# Computed values of lattice parameter c, formation energy and mean nearest-neighbour distance for crystals of the NiAs type

In the table that follows, 7 crystals of the NiAs type are listed together with their lattice parameter c, formation energy and mean nearest-neighbour distance, as calculated with rVV10 in the unnamed code.

| crystal | c (Å) | formation energy (eV/atom) | mean nearest-neighbour distance (Å) |
|---|---|---|---|
| GeTe | 7.3899 | -0.0482 | 3.07 |
| GeSe | 7.0196 | -0.1924 | 2.89 |
| GeS | 6.7828 | -0.3036 | 2.78 |
| CuBi | 5.2165 | 0.1155 | 2.75 |
| CuSn | 5.1140 | -0.0094 | 2.66 |
| AlCu | 5.1029 | -0.0384 | 2.52 |
| TiCu | 4.7776 | 0.3363 | 2.49 |

Arranged by the mean nearest-neighbour distance, the crystals appear in precisely the order obtained by arranging them by the lattice parameter c. In the series GeS 6.7828 Å, GeSe 7.0196 Å, GeTe 7.3899 Å, in which a single element is replaced by the next one down its group, the lattice parameter c rises at each step.